For 8 crystals of space group P2 that contain oxygen, minimum direct gap and lattice parameter a were calculated with PBEsol using the unnamed plane-wave code and are tabulated below.

| crystal | minimum direct gap (eV) | a (Å) |
|---|---|---|
| SiSn2PbO8 | 0.9 | 4.6225 |
| HfSiO4 | 4.7 | 5.8533 |
| SiGeSn2O8 | 2.1 | 4.5178 |
| GaCuW2O8 | 0.6 | 4.5984 |
| TiSi3Sn2O12 | 3.4 | 5.7403 |
| SnSiO4 | 2.2 | 5.7386 |
| Na6WSiO8 | 3.1 | 5.2735 |
| Na6WGeO8 | 3.0 | 5.3094 |

At 4.7 eV, the minimum direct gap of HfSiO4 is the largest minimum direct gap in the table. At 0.6 eV, that of GaCuW2O8 is the smallest minimum direct gap. A larger lattice parameter a tends to go with a larger minimum direct gap, with some exceptions. Compared with Na6WSiO8, SnSiO4 has the larger lattice parameter a (5.7386 Å against 5.2735 Å), yet its minimum direct gap of 2.2 eV is smaller than the 3.1 eV of Na6WSiO8.